Calculations with revTPSS in VASP 6.6.1 give the formation energy and volume per atom of 14 crystals of space group Pm-3m, collected in the table.

```
crystal,formation energy (eV/atom),volume per atom (Å³)
Ca3PbO,-1.598,22.91
Yb4S3O,-2.425,20.23
Ba3SnO,-1.506,32.27
Lu4Bi3P,-0.878,27.13
ZrHf3N4,-1.860,11.62
Sr3PbO,-1.501,27.70
MgNi3Si,0.144,14.54
Zr3HfN4,-1.863,11.89
MgNi3C,-0.117,10.77
MgNi3B,-0.209,11.14
Mg3CdO4,-2.228,10.78
MgCd3O4,-1.392,12.57
Yb4SO3,-2.845,15.60
Lu4Sb3P,-1.142,25.80
```

The formation energy varies without a discernible dependence on the volume per atom.